### Computed density of states near the Fermi level and work function of selected films that contain platinum

The table below lists the density of states near the Fermi level and work function of 8 films that contain platinum, calculated with RPBE in VASP. Structural relaxation was done beforehand, with PBE.

\begin{tabular}{lrrrr}
\hline
crystal & crystal structure & film & DOS within 0.2 eV of the Fermi level (states/eV per atom) & work function (eV) \\
\hline
Ni3Pt(001) & C2/c & 7.3 Å & 1.70 & 4.9 \\
Hf2CuPt(110) & P4/mmm & 4.7 Å & 1.33 & 3.9 \\
Co2PdPt(110) & Pmmm & 8.7 Å & 1.26 & 4.9 \\
ZnPt3(111) & Cu3Au type & 4.5 Å & 1.12 & 5.1 \\
MnPt3(111) & Cu3Au type & 11.3 Å & 0.89 & 5.0 \\
NiPtSi2(100) & Pmn2\_1 & 5.3 Å & 0.47 & 4.6 \\
Cu3Pt(111) & Cu3Au type & 8.6 Å & 0.36 & 4.8 \\
Pt2SiGe(100) & Pmma & 5.0 Å & 0.17 & 4.7 \\
\hline
\end{tabular}

The work function ranges from 3.9 eV for Hf2CuPt(110) to 5.1 eV for ZnPt3(111). No clear trend links the density of states near the Fermi level to the work function in these results.